Calculated band gaps for crystals that contain antimony

Below are band gaps of 7 crystals that contain antimony. We calculated them with the unnamed plane-wave code at the r2SCAN+rVV10 level. The mean atomic mass is not a calculated result. It follows from the formula.

```json
[
  {"crystal": "BaPtSb", "structure": "P-6m2", "band gap (eV)": 0.00, "mean atomic mass (u)": 151.39},
  {"crystal": "GeSb4Te7", "structure": "P-3m1", "band gap (eV)": 0.36, "mean atomic mass (u)": 121.07},
  {"crystal": "InSb", "structure": "Fm-3m", "band gap (eV)": 0.00, "mean atomic mass (u)": 118.29},
  {"crystal": "Ge2Sb2Te5", "structure": "Cm", "band gap (eV)": 0.23, "mean atomic mass (u)": 114.09},
  {"crystal": "CoSb3", "structure": "skutterudite", "band gap (eV)": 0.48, "mean atomic mass (u)": 106.05},
  {"crystal": "GaSb", "structure": "zinc blende", "band gap (eV)": 0.51, "mean atomic mass (u)": 95.74},
  {"crystal": "Sb2O3", "structure": "Fd-3m", "band gap (eV)": 3.40, "mean atomic mass (u)": 58.30}
]
```

A higher mean atomic mass mostly goes with a smaller band gap here. The tendency does not hold for GeSb4Te7 compared with InSb. GeSb4Te7 has the higher mean atomic mass, 121.07 u against 118.29 u. Its band gap of 0.36 eV is still larger than the 0.00 eV of InSb.